Crystals that contain titanium: bulk modulus, elastic constant C33 and Debye temperature

This screening covers 20 crystals that contain titanium. For each crystal, the bulk modulus, elastic constant C33 and Debye temperature were computed at the PBEsol level using the unnamed plane-wave code.

| crystal | structure | bulk modulus (GPa) | C33 (GPa) | elastic Debye temperature (K) |
|---|---|---|---|---|
| HfTiSi | P-62m | 152.79 | 208.8 | 432.55 |
| TiTaSi2 | P-6m2 | 169.78 | 352.1 | 391.28 |
| TiWN | P3m1 | 273.49 | 467.8 | 512.99 |
| Ti2MoGe2 | P4/mbm | 171.75 | 239.1 | 470.62 |
| Ba2TiFeO6 | P4/mmm | 163.01 | 287.4 | 583.40 |
| TiTaCN | P-6m2 | 281.79 | 755.2 | 523.98 |
| Ti2NbN3 | I4/mmm | 311.37 | 682.7 | 823.19 |
| Ti6NO2 | P-31m | 207.10 | 363.3 | 654.61 |
| TiTaNb2C4 | I-4m2 | 315.66 | 717.7 | 752.79 |
| HfTiSi | P6_3/mmc | 147.84 | 245.3 | 408.89 |
| Ti5Ni3 | P4/mmm | 154.63 | 175.2 | 391.26 |
| TiAlC2 | R-3m | 227.56 | 333.8 | 758.86 |
| ZrTi2NbN4 | R3m | 296.51 | 478.3 | 765.41 |
| TiTaVC3 | I4mm | 308.30 | 665.3 | 762.35 |
| Ti3N2 | R-3m | 214.78 | 423.3 | 652.54 |
| TiMoC | I-4m2 | 211.58 | 274.9 | 554.52 |
| ZrTiSi | P-62m | 146.47 | 201.1 | 518.54 |
| Ti2MoN3 | I4/mmm | 321.61 | 674.9 | 731.93 |
| TiNbB4 | P6/mmm | 284.00 | 477.5 | 1046.55 |
| Ti6NO | P-31c | 162.62 | 334.3 | 608.75 |

- The Debye temperature of TiNbB4 is the highest in this set, at 1046.55 K. At the other end, Ti5Ni3 has a Debye temperature of 391.26 K.
- In this table, bulk modulus and Debye temperature mostly rise together. A few crystals may depart from this.
- An example against the trend is TiTaSi2. Its bulk modulus of 169.78 GPa exceeds the 146.47 GPa of ZrTiSi. Its Debye temperature of 391.28 K is nonetheless lower than that of ZrTiSi, which is 518.54 K.